**Calculated volume per atom and formation energy of crystals of space group P-3m1 that contain palladium**

Here 10 crystals of space group P-3m1 that contain palladium are compared by their volume per atom and formation energy, each value calculated with PBEsol as implemented in the unnamed plane-wave code.

```
crystal	volume per atom (Å³)	formation energy (eV/atom)
Fe5Pd	12.160	0.2191
Ag3Pd2	17.797	0.1853
Mn5Pd	11.083	0.0413
AgPdSn2	20.997	-0.2893
InAuPd2Sn2	19.370	-0.2981
CuPdSn2	18.990	-0.3126
AuPdSn2	20.909	-0.3946
Al3Pd2	15.774	-0.7909
ThHf3Pd12	16.101	-0.8869
Th3HfPd12	17.308	-0.9216
```

At the top of the range stands Fe5Pd, with a formation energy of 0.2191 eV/atom. At the bottom stands Th3HfPd12, with −0.9216 eV/atom. For this set, knowing volume per atom tells us little about formation energy. Moving one element down its group yields CuPdSn2 −0.3126 eV/atom, AgPdSn2 −0.2893 eV/atom, AuPdSn2 −0.3946 eV/atom, but the formation energy does not rise or fall consistently along it.